## Calculated effective hole mass, elastic constant C12 and effective electron mass for crystals of two elements

Using Quantum ESPRESSO with rev-vdW-DF2, we computed the effective hole mass, elastic constant C12 and effective electron mass of 10 crystals of two elements. The results are listed in the table. The mean atomic mass followed from the formula and was therefore not one of the calculated results.

```
crystal	structure	mean atomic mass (u)	hole mass (mₑ)	C12 (GPa)	electron mass (mₑ)
GeH	P-3m1	36.8	0.098	23.0	0.05
BP	P6_3/mmc	20.9	0.332	111.3	0.48
WS2	R3m	82.7	0.681	54.9	0.56
MoS2	P6_3/mmc	53.4	0.771	54.7	0.61
WSe2	P6_3/mmc	113.9	0.896	38.3	0.48
BN	R3m	12.4	0.922	201.1	0.51
MoSe2	P6_3/mmc	84.6	0.988	41.6	0.56
HgCl	I4/mmm	118.0	1.199	17.6	0.56
PbO	P4/nmm	111.6	2.998	63.9	0.33
PdO2	CdI2 type	46.1	3.034	81.2	0.72
```

Crystals with a higher mean atomic mass tended to have a lower elastic constant C12. PbO and GeH went against this. With 111.6 u, PbO had a higher mean atomic mass than GeH, which had 36.8 u. Even so, the elastic constant C12 of PbO, 63.9 GPa, was higher than that of GeH, 23.0 GPa.